The table below lists band gaps for 12 crystals of space group Fm-3m, calculated with r2SCAN+rVV10 in the unnamed code. The mean atomic mass is not a calculated result. It follows directly from the formula.

```
crystal   band gap (eV)  mean atomic mass (u)
ScAlH6             2.71                    10
AlN                5.54                    20
K3GaF6             6.98                    30
Ti3Al              0.00                    43
Rb2TiCl6           2.41                    48
K2PtCl6            1.95                    54
SrHfBr6            3.34                    93
CdSe               0.01                    96
SnSe               0.38                    99
GeTe               0.12                   100
InSb               0.00                   118
BiTe               0.00                   168
```

Broadly, a higher mean atomic mass comes with a smaller band gap in this table, although the pattern is not strict. The tendency does not hold for SnSe and Ti3Al. Although SnSe has the higher mean atomic mass, 99 u compared with 43 u, its band gap of 0.38 eV is larger than the 0.00 eV of Ti3Al.